Results for films that contain copper: mean nearest-neighbour distance and surface energy

Listed here are the mean nearest-neighbour distance and surface energy of 11 films that contain copper. Each value was computed with PBEsol in Quantum ESPRESSO.

| crystal | crystal structure | film | mean nearest-neighbour distance (Å) | surface energy (J/m²) |
|---|---|---|---|---|
| CdCu2SnO4(010) | C2/m | 4.9 Å | 1.883 | 0.944 |
| CuO(101) | P4_2/mmc | 15.1 Å | 1.891 | 0.736 |
| In2CuAuO4(010) | C2/m | 8.3 Å | 1.974 | 0.961 |
| InCuF4(100) | C2/m | 3.4 Å | 2.011 | 0.843 |
| NbCu(11-20) | NiAs type | 4.0 Å | 2.435 | 1.574 |
| AlCu(10-10) | R-3m | 4.8 Å | 2.461 | 1.187 |
| NiCuSb2(11-20) | P-3m1 | 4.0 Å | 2.467 | 0.883 |
| Al4CuRu(100) | I422 | 8.9 Å | 2.502 | 1.844 |
| SrZnCuGe2(100) | I-4m2 | 6.3 Å | 2.600 | 1.068 |
| CuAu2(0001) | P-3m1 | 19.8 Å | 2.653 | 0.849 |
| SrCuSb(11-20) | P6_3/mmc | 8.9 Å | 2.727 | 0.874 |

In this table, the mean nearest-neighbour distance does not clearly track the surface energy. The surface energy ranges from 0.736 J/m² for CuO(101) to 1.844 J/m² for Al4CuRu(100).